## Computed values for crystals that contain boron: band gaps

The table lists the band gaps of 17 crystals that contain boron, calculated with optB88-vdW in SIESTA. The geometry of each crystal was taken from a previous relaxation with rev-vdW-DF2. Of the listed quantities, the mean atomic mass is the one that does not depend on the calculations, since the formula determines it.

```
crystal     structure  mean atomic mass (u)  band gap (eV)
Ga3B3As2N4       P3m1                    37           0.00
B2PN            P-6m2                    17           0.00
InB2N3       P6_3/mmc                    30           0.00
Ga3B3Sb2N4       P3m1                    45           0.00
ScB2N3       P6_3/mmc                    18           0.00
Ga3B3P2N4        P3m1                    30           0.00
Ga2InBN4         P3m1                    40           0.97
YGa2BN4          P3m1                    37           1.33
ScGa2BN4         P3m1                    31           2.00
Al2GaBN4         Pmm2                    24           2.03
AlB2N3       P6_3/mmc                    15           2.32
InB7N8           Cmm2                    19           2.64
AlGa2BN4         P3m1                    29           2.65
Al3B5N8            C2                    15           3.00
AlBN2            Amm2                    16           3.29
BN               Fmm2                    12           3.42
BN           P6_3/mmc                    12           3.49
```

The band gap mostly runs against the mean atomic mass: crystals with a higher mean atomic mass generally show a smaller band gap. An exception can be seen in ScGa2BN4 and B2PN. With a mean atomic mass of 31 u against 17 u, ScGa2BN4 has the higher mean atomic mass, and still its band gap is larger: 2.00 eV against 0.00 eV for B2PN. A mean band gap of 2.66 eV is found for the 5 crystals that contain aluminium, against 1.15 eV for the remaining ones.